### Mean nearest-neighbour distance, surface energy and band gap calculated for films that contain antimony

A table of 14 films that contain antimony is given below, with the mean nearest-neighbour distance, surface energy and band gap of each. These quantities were computed with PBE, and GPAW 26.7.0 was used for the calculations.

```
crystal          crystal structure    film  mean nearest-neighbour distance (Å)  surface energy (J/m²)  band gap (eV)
PbSbBrO2(100)                 I4mm   7.9 Å                                 2.33                   0.27           1.97
In3SbAsP(010)                   Cm   4.4 Å                                 2.59                   0.35           1.44
Al2GaSbAs2(100)              I-4m2   8.4 Å                                 2.51                   0.57           0.86
Li3LaSbP(11-20)               P3m1   8.9 Å                                 2.63                   0.68           0.85
CuSbSe2(010)                  Pnma   6.1 Å                                 2.44                   0.24           0.75
Ga5Sb4As(100)                 Imm2   8.7 Å                                 2.60                   0.45           0.64
Ga3SbAs2(010)                 Imm2  12.5 Å                                 2.53                   0.56           0.57
InSb(10-10)               wurtzite  12.1 Å                                 2.83                   0.31           0.48
GaInSbAs(100)                 Pmm2  19.7 Å                                 2.63                   0.37           0.18
Sr2InSbN4(100)                C2/m  17.4 Å                                 2.31                   1.56           0.00
BSb(110)               zinc blende   5.6 Å                                 2.25                   1.22           0.00
InSb2P3(11-20)               P-6m2   4.7 Å                                 2.59                   0.28           0.00
ScSb(001)                rock salt   8.8 Å                                 2.89                   0.54           0.00
GaSb(100)                    I-4m2  13.9 Å                                 2.84                   0.33           0.00
```

A clear link between band gap and surface energy is not apparent in this set of crystals. For Sr2InSbN4(100), the surface energy is highest in the table, at 1.56 J/m². For CuSbSe2(010), it is lowest, at 0.24 J/m².